# Calculated values for sheets that contain selenium: ionisation energy, band gap and electron affinity

For 12 sheets that contain selenium, the ionisation energy, band gap and electron affinity were computed with VASP 6.6.1 using PBE. The values are collected in the table below. The crystal structures had been relaxed beforehand with PBE+D3(BJ).

```
crystal                    form  ionisation energy (eV)  band gap (eV)  electron affinity (eV)
Sn3Se2S4               2 layers                   6.090          0.874                    5.22
TiSe2      parallel, Se over Se                   5.941          0.288                    5.65
ZrSeS                  4 layers                   5.935          0.147                    5.79
In2SeS                 2 layers                   5.751          1.262                    4.49
Ga3Se2S                2 layers                   5.598          1.634                    3.96
PtSnSe4                2 layers                   5.509          0.973                    4.54
Bi2Se3                 3 layers                   5.501          0.392                    5.11
ZrHfSe4            single layer                   5.484          0.391                    5.09
TiPtSnSe6              2 layers                   5.338          0.468                    4.87
GaInSe2                4 layers                   5.289          0.890                    4.40
As2Se3             single layer                   5.105          0.770                    4.34
BiSbTe2Se              2 layers                   4.889          0.441                    4.45
```

Within this set, Ga3Se2S shows the largest band gap and ZrSeS the smallest. Broadly speaking, electron affinity and band gap move in opposite directions: the crystals whose electron affinity is larger mostly show a smaller band gap. Counter to this trend, the electron affinity of Sn3Se2S4 (5.22 eV) is larger than that of BiSbTe2Se (4.45 eV), and yet the band gap of Sn3Se2S4 (0.874 eV) is larger than that of BiSbTe2Se (0.441 eV). Similar as they are in electron affinity (4.49 eV for In2SeS, 4.45 eV for BiSbTe2Se), these two crystals are far apart in band gap (1.262 eV and 0.441 eV).